## Computed densities across crystals that contain oxygen

Using CP2K with LDA, we obtained the densities of 8 crystals that contain oxygen, listed below. The mean atomic mass comes from the formula alone and needs no calculation.

<table>
<tr><th>crystal</th><th>structure</th><th>density (g/cm³)</th><th>mean atomic mass (u)</th></tr>
<tr><td>Na2CaSnO4</td><td>C2/m</td><td>4.56</td><td>34</td></tr>
<tr><td>ZnCO3</td><td>R-3c</td><td>4.61</td><td>25</td></tr>
<tr><td>MgScGaO4</td><td>Imma</td><td>4.39</td><td>29</td></tr>
<tr><td>KNa2CuO2</td><td>I4mm</td><td>3.16</td><td>30</td></tr>
<tr><td>ZnGa2O4</td><td>spinel</td><td>6.26</td><td>38</td></tr>
<tr><td>Zn6CdO7</td><td>R3m</td><td>6.08</td><td>44</td></tr>
<tr><td>Sc2GaInO6</td><td>P-6m2</td><td>5.26</td><td>37</td></tr>
<tr><td>CoAsO3</td><td>P4mm</td><td>6.04</td><td>36</td></tr>
</table>

Among these crystals, ZnGa2O4 has the highest density (6.26 g/cm³) and KNa2CuO2 the lowest (3.16 g/cm³). The mean atomic mass and the density broadly rise together: where the mean atomic mass is higher, the density is mostly higher. Compare KNa2CuO2 and ZnCO3: the mean atomic mass is higher for KNa2CuO2 (30 u against 25 u), while the density of KNa2CuO2 is lower (3.16 g/cm³ against 4.61 g/cm³). What makes KNa2CuO2 less dense than ZnCO3, even with heavier atoms, is the volume per atom, 15.8 Å³ compared with 9.0 Å³. The 3 crystals that contain zinc have a mean density of 5.65 g/cm³, compared with 4.68 g/cm³ for the rest.